The table lists the density and volume per atom of 9 crystals of four elements, calculated with PBEsol in the unnamed plane-wave code.

| crystal | density (g/cm³) | volume per atom (Å³) |
|---|---|---|
| Lu2NbVO8 (I-4) | 7.5 | 11.497 |
| CuPbAsO4 (P-1) | 6.4 | 15.098 |
| BaSrCo6O8 (Immm) | 5.4 | 13.490 |
| Al2Ga3SbN6 (P3m1) | 5.4 | 11.942 |
| Cs2PtH3F3 (Fmm2) | 5.1 | 18.839 |
| Al2Ag2Se3S (C2) | 4.8 | 23.109 |
| Mg3ZnCd2Te6 (P31m) | 4.8 | 32.653 |
| CsKPb2I6 (P4/mmm) | 4.6 | 48.872 |
| Cs2YCuCl6 (Fm-3m) | 3.9 | 26.976 |

Where the volume per atom is larger, the density tends to be lower. CuPbAsO4 and Al2Ga3SbN6 go against it. Although the volume per atom of CuPbAsO4 (15.098 Å³) is larger than that of Al2Ga3SbN6 (11.942 Å³), its density (6.4 g/cm³) is higher than the 5.4 g/cm³ of Al2Ga3SbN6. Although CuPbAsO4 has more volume per atom than Al2Ga3SbN6, its mean atomic mass is 59 u against 39 u. As density is mean atomic mass over volume per atom, this makes CuPbAsO4 the denser.